What follows is a table of effective electron mass, band gap and effective hole mass for 7 crystals that contain platinum, computed with SIESTA at the AM05 level. The geometries come from an earlier relaxation with r2SCAN and were kept as they were for the present calculations. The column with the mean atomic mass is taken from the formula of each crystal rather than from the calculations.

```
crystal,structure,electron mass (mₑ),mean atomic mass (u),band gap (eV),hole mass (mₑ)
ZrPtGe,half-Heusler,1.10,119.6,1.218,0.39
Ti2Pt2SiGe,R3m,0.55,97.8,0.865,0.70
Ti4PdPt3Si3Sn,R3m,0.59,90.5,0.800,0.77
Ti4PdPt3Si4,P-43m,0.52,83.0,0.852,0.78
Ti4PdPt3SiSn3,R3m,1.40,105.6,0.738,0.78
Ti4PdPt3Si2Sn2,Cmm2,0.78,98.1,0.770,0.80
Ti4PdPt3Sn4,P-43m,1.39,113.2,0.727,0.80
```

The band gaps and effective hole masses in the table broadly move in opposite directions, so that a crystal with a larger band gap usually has a smaller effective hole mass. One departure from this trend is Ti4PdPt3Si4: its band gap of 0.852 eV is larger than that of Ti4PdPt3Si3Sn (0.800 eV), yet its effective hole mass, 0.78 mₑ, is larger than the 0.77 mₑ of Ti4PdPt3Si3Sn.